Density of states near the Fermi level, density and Fermi velocity calculated for crystals of two elements

The density of states near the Fermi level, density and Fermi velocity shown here were obtained from PBEsol calculations in VASP for 17 crystals of two elements. No calculation was needed for the mean atomic mass, as it was obtained from the formula of each crystal.

```
crystal             DOS within 0.2 eV of the Fermi level (states/eV per atom)  density (g/cm³)  mean Fermi velocity (×10⁵ m/s)  mean atomic mass (u)
MnAl2 (fluorite)                                                        0.797              3.6                           4.371                 36.30
CaMn (CsCl type)                                                        1.290              3.3                           2.906                 47.51
CuS (wurtzite)                                                          0.737              4.7                           4.522                 47.80
GaSi (rock salt)                                                        0.416              4.7                          13.671                 48.90
Cu3Pt (Pmmm)                                                            0.356             12.9                           6.681                 96.43
RuMo (WC type)                                                          0.896             11.4                           5.085                 98.51
Ag3Sb (P-6m2)                                                           0.342              9.6                           9.815                111.34
PdTe (wurtzite)                                                         0.819              7.7                           5.454                117.01
PdTe (zinc blende)                                                      0.790              7.4                           7.512                117.01
AgTe (zinc blende)                                                      0.804              6.6                           6.014                117.73
Nb3Au (Cmmm)                                                            0.685             11.5                           4.656                118.92
NiAu (CsCl type)                                                        1.289             15.6                           2.458                127.83
Ag3Au (Fm-3m)                                                           0.270             12.9                          12.829                130.15
LuTe (WC type)                                                          0.985              9.4                           3.800                151.28
AgPt (WC type)                                                          0.389             16.1                           8.682                151.48
AgAu (R-3m)                                                             0.273             15.1                          13.431                152.42
Au3Pt (P-6m2)                                                           0.368             19.8                           9.124                196.50
```

The density ranged from 3.3 g/cm³ for CaMn to 19.8 g/cm³ for Au3Pt. I found that a higher density usually went together with a higher mean atomic mass.

Cu3Pt and AgTe went against this. With 12.9 g/cm³, Cu3Pt had a higher density than AgTe, which had 6.6 g/cm³. Even so, the mean atomic mass of Cu3Pt, 96.43 u, was lower than that of AgTe, 117.73 u. Even with heavier atoms, AgTe ended up less dense than Cu3Pt. The reason was the volume per atom, which was 29.789 Å³ for AgTe and only 12.388 Å³ for Cu3Pt. Another exception was Nb3Au compared with LuTe. With 11.5 g/cm³, Nb3Au had the higher density (against 9.4 g/cm³ for LuTe), yet we obtained a lower mean atomic mass for Nb3Au, 118.92 u against 151.28 u. The volume per atom explained why LuTe was less dense than Nb3Au despite its heavier atoms: it was 26.639 Å³ for LuTe against 17.218 Å³ for Nb3Au. The mean density was 16.3 g/cm³ for the 3 crystals that contain platinum and 8.8 g/cm³ for the remaining ones.